## Crystals of space group Imm2: effective electron mass, volume per atom and formation energy

This table covers 10 crystals of space group Imm2. It shows effective electron mass, volume per atom and formation energy. These were computed with PBE, using VASP. Unlike the other columns, the mean atomic mass is not computed. The formula gives it.

| crystal | electron mass (mₑ) | volume per atom (Å³) | mean atomic mass (u) | formation energy (eV/atom) |
|---|---|---|---|---|
| HfPtSe2S2 | 0.40 | 23.0 | 99.27 | −0.83 |
| Al2Ga2InAs5 | 0.04 | 24.7 | 68.28 | −0.37 |
| Al2InAs2P | 0.09 | 24.4 | 58.27 | −0.43 |
| Sc2GeSe2S2 | 0.48 | 22.5 | 54.94 | −1.25 |
| LaAl2BiO6 | 0.38 | 11.2 | 49.78 | −2.69 |
| Mg7Te2Se2S3 | 0.22 | 27.0 | 48.53 | −1.19 |
| ZnAl2In2CdO8 | 0.23 | 12.1 | 42.10 | −1.95 |
| BaSrTi2O6 | 0.77 | 12.9 | 41.67 | −3.12 |
| YSc4AlInN7 | 0.31 | 11.9 | 36.33 | −1.35 |
| Mg3ZnO4 | 0.31 | 11.5 | 25.29 | −2.37 |

The volume per atom ranges from 11.2 Å³ for LaAl2BiO6 to 27.0 Å³ for Mg7Te2Se2S3. As a rule, a higher formation energy comes with a larger volume per atom. The rule is not strict. Compare Al2InAs2P with Mg7Te2Se2S3. Al2InAs2P has the higher formation energy: −0.43 eV/atom against −1.19 eV/atom. Its volume per atom is smaller, though: 24.4 Å³ against 27.0 Å³.

Keep in mind that PBE usually overestimates volumes a little. The densities are therefore a little low.